Table of formation energy and density of states near the Fermi level for crystals of space group P4/mmm

We calculated the formation energy and density of states near the Fermi level of 15 crystals of space group P4/mmm with PBEsol, using VASP 6.6.1. The results are listed below.

| crystal | formation energy (eV/atom) | DOS within 0.2 eV of the Fermi level (states/eV per atom) |
|---|---|---|
| V2CoAu | 0.0163 | 1.41 |
| CoNiW2 | 0.2246 | 1.23 |
| Ti6AlGaC2 | −0.6654 | 0.59 |
| Co3Ru2Si5 | −0.5881 | 0.50 |
| InPt5Pb | −0.1887 | 0.45 |
| La2Ti2TeO5 | −2.6548 | 0.42 |
| AlFeCo2 | −0.3187 | 0.42 |
| Mg4As2S | −0.5632 | 0.41 |
| CaPd5Se | −0.4168 | 0.37 |
| YInP2 | −0.7481 | 0.36 |
| Ca3AlN3 | −0.8821 | 0.33 |
| CaMnO2 | −2.2622 | 0.29 |
| CuScO2 | −1.9248 | 0.28 |
| LiLaTa2O6 | −2.8096 | 0.27 |
| SnPbSeO2 | −0.8446 | 0.08 |

Crystals with a higher formation energy mostly have a higher density of states near the Fermi level as well. SnPbSeO2 and La2Ti2TeO5 go against this tendency. SnPbSeO2 has the higher formation energy (−0.8446 eV/atom against −2.6548 eV/atom), yet its density of states near the Fermi level is lower: 0.08 states/eV per atom against 0.42 states/eV per atom. For the 5 entries that contain oxygen, the mean formation energy comes to −2.0992 eV/atom. The other entries average −0.4130 eV/atom. The formation energy ranges from −2.8096 eV/atom for LiLaTa2O6 to 0.2246 eV/atom for CoNiW2.

Not all of these crystals are necessarily possible to make, and calculations of this kind cannot decide this. Some exist only on paper.